# Debye temperature, phonon-limited resistivity at 300 K and Young's modulus of crystals of space group P4/mmm: calculated values

Using the unnamed code and PBEsol, we determined the Debye temperature, phonon-limited resistivity at 300 K and Young's modulus of 12 crystals of space group P4/mmm. The table summarizes these results.

```
crystal   elastic Debye temperature (K)  resistivity from phonons at 300 K (μΩ cm)  Young's modulus (GPa)
TiTa2Mo3                          287.9                                       11.7                    155
Hf2AlCu                           294.1                                       31.7                    147
CuMo                              358.9                                       10.2                    175
Cu2RuMo                           388.7                                       16.0                    209
TiGa                              459.2                                       15.7                    191
TaAl5CuW                          468.2                                       67.3                    237
TaAl2Ru3                          469.6                                        8.9                    316
TaCo2Rh                           485.5                                       11.0                    391
ZrHf3N4                           537.5                                       11.7                    416
TiAl                              564.2                                       19.7                    181
HfTiCN                            676.2                                       14.8                    483
TiTaCN                            676.6                                       17.5                    508
```

The phonon-limited resistivity at 300 K ranged from 8.9 μΩ cm for TaAl2Ru3 to 67.3 μΩ cm for TaAl5CuW. Within this set of crystals, the phonon-limited resistivity at 300 K showed no clear dependence on the Young's modulus.